### Computed values of density and mean nearest-neighbour distance for crystals of space group R-3

I used LAMMPS with EAM to calculate the density and mean nearest-neighbour distance of 12 crystals of space group R-3. The table collects the results. The mean atomic mass is listed for reference and follows from the formula alone.

\begin{tabular}{lrrr}
\hline
crystal & density (g/cm³) & mean nearest-neighbour distance (Å) & mean atomic mass (u) \\
\hline
Al6Cu & 3.35 & 2.7768 & 32.21 \\
Al6Ag & 3.84 & 2.8488 & 38.54 \\
TaAl10Cu & 4.33 & 2.8211 & 42.86 \\
Ti3Ni4 & 6.54 & 2.5485 & 54.05 \\
WMo6 & 11.48 & 2.7274 & 108.51 \\
Ta3Ni4 & 13.85 & 2.4817 & 111.09 \\
Ag6Au & 11.81 & 2.8589 & 120.60 \\
TiTa6 & 14.96 & 2.8355 & 161.94 \\
ZrTiTa12 & 14.99 & 2.8343 & 165.04 \\
ZrTa6 & 15.00 & 2.8404 & 168.13 \\
W6Mo & 17.93 & 2.7353 & 171.28 \\
TaW6 & 18.92 & 2.7293 & 183.43 \\
\hline
\end{tabular}

Knowing the mean nearest-neighbour distance of a crystal in this table tells little about its density. The mean nearest-neighbour distance of Ag6Au, 2.8589 Å, is the largest in the table, and that of Ta3Ni4, 2.4817 Å, is the smallest. The crystals TaAl10Cu and TiTa6 have nearly the same mean nearest-neighbour distance (2.8211 Å and 2.8355 Å), but their density differs clearly: 4.33 g/cm³ against 14.96 g/cm³.